Crystals that contain gallium: band gap, elastic constant C44 and elastic constant C33

Here are calculated band gap, elastic constant C44 and elastic constant C33 for 9 crystals that contain gallium. The calculations were done with r2SCAN in the unnamed plane-wave code.

| crystal | structure | band gap (eV) | C44 (GPa) | C33 (GPa) |
|---|---|---|---|---|
| GaInCu2O4 | P-3m1 | 0.80 | 24 | 427.51 |
| ScAl2GaO6 | R3 | 5.30 | 102 | 368.74 |
| AlGaPN | P3m1 | 0.00 | 55 | 278.43 |
| GaIn3N4 | P3m1 | 0.28 | 54 | 274.00 |
| TaGa3 | I4/mmm | 0.00 | 80 | 269.37 |
| GaCoCuRu | P4mm | 0.00 | 135 | 241.61 |
| LuGaO3 | R3c | 4.21 | 72 | 185.31 |
| Ga3InP4 | P3m1 | 1.26 | 40 | 184.44 |
| Sc2Ga4FeGe2 | I4/mmm | 0.00 | 45 | 178.71 |

For LuGaO3 the elastic constant C33 is 185.31 GPa and for Ga3InP4 it is 184.44 GPa, nearly the same, while the band gap is 4.21 eV for LuGaO3 and 1.26 eV for Ga3InP4. Knowing the elastic constant C33 of a crystal here tells you little about its band gap. Of the entries, 3 contain oxygen. Their mean band gap is 3.44 eV, while the other crystals come to 0.26 eV.

Keep in mind that some of these crystals exist only on paper. Whether all of them can be made is not something these calculations show.